Crystals of three elements: calculated densities of states near the Fermi level

For 14 crystals of three elements, the densities of states near the Fermi level were calculated with PBEsol using VASP 6.6.1, and the values are given below. The structures used here had been relaxed beforehand with PBE. The mean atomic mass in the table is not a result of the calculations but follows from the formula.

```
crystal  structure  DOS within 0.2 eV of the Fermi level (states/eV per atom)  mean atomic mass (u)
LiPb2C4       Amm2                                                        0.3                 67.05
CuSiP2       I-42d                                                        0.6                 38.39
Ta6FeNi       Pm-3                                                        0.7                150.03
Mn2AlBi     Pmn2_1                                                        1.1                 86.46
TiVC2         R-3m                                                        0.4                 30.71
CoMoSi4     P4/mmm                                                        0.4                 44.54
NiPtRu2       C2/m                                                        1.5                113.98
Sc3CoC4       Immm                                                        0.4                 30.23
Si4GeC3         Cm                                                        0.1                 27.63
SrRuO3      I4/mcm                                                        0.5                 47.34
NbWSi2      Pmc2_1                                                        0.7                 83.23
YPt2Si2     P4/nmm                                                        0.5                107.05
Nb3AlN4      P-6m2                                                        0.0                 45.22
TiRuSn    P6_3/mmc                                                        0.7                 89.22
```

Where the density of states near the Fermi level is higher, the mean atomic mass is mostly higher too. One exception is given by CuSiP2, whose density of states near the Fermi level (0.6 states/eV per atom) is higher than that of LiPb2C4 (0.3 states/eV per atom) while its mean atomic mass (38.39 u) is lower than that of LiPb2C4 (67.05 u). The highest density of states near the Fermi level in the table is found for NiPtRu2 (1.5 states/eV per atom), the lowest for Nb3AlN4 (0.0 states/eV per atom).